The table below collects the density, density of states near the Fermi level and mean nearest-neighbour distance of 8 crystals of space group P4mm, all of which were calculated with HSE06 in the unnamed code.

| crystal | density (g/cm³) | DOS within 0.2 eV of the Fermi level (states/eV per atom) | mean nearest-neighbour distance (Å) |
|---|---|---|---|
| Ti2Mo2SiGe | 6.94 | 0.47 | 2.56 |
| Al3NiCuPt | 8.38 | 0.24 | 2.55 |
| Ti2V2SiGe | 5.70 | 0.40 | 2.54 |
| Ni2Pd2SiGe | 9.23 | 0.12 | 2.34 |
| Ni2Pt2SiGe | 12.97 | 0.10 | 2.34 |
| Zr2Nb2CN3 | 7.71 | 0.28 | 2.19 |
| Hf2Nb2CN3 | 11.02 | 0.27 | 2.18 |
| Ti2Nb2CN3 | 6.90 | 0.32 | 2.11 |

As a rough tendency, rather than a strict rule, the density is lower for those crystals whose density of states near the Fermi level is higher. Ti2Mo2SiGe runs against this tendency: its density of states near the Fermi level of 0.47 states/eV per atom is higher than that of Ti2V2SiGe (0.40 states/eV per atom), yet its density, 6.94 g/cm³, is higher than the 5.70 g/cm³ found for Ti2V2SiGe. Taken as a group, the 3 crystals that contain titanium show a mean density of 6.51 g/cm³, compared with 9.86 g/cm³ for the others.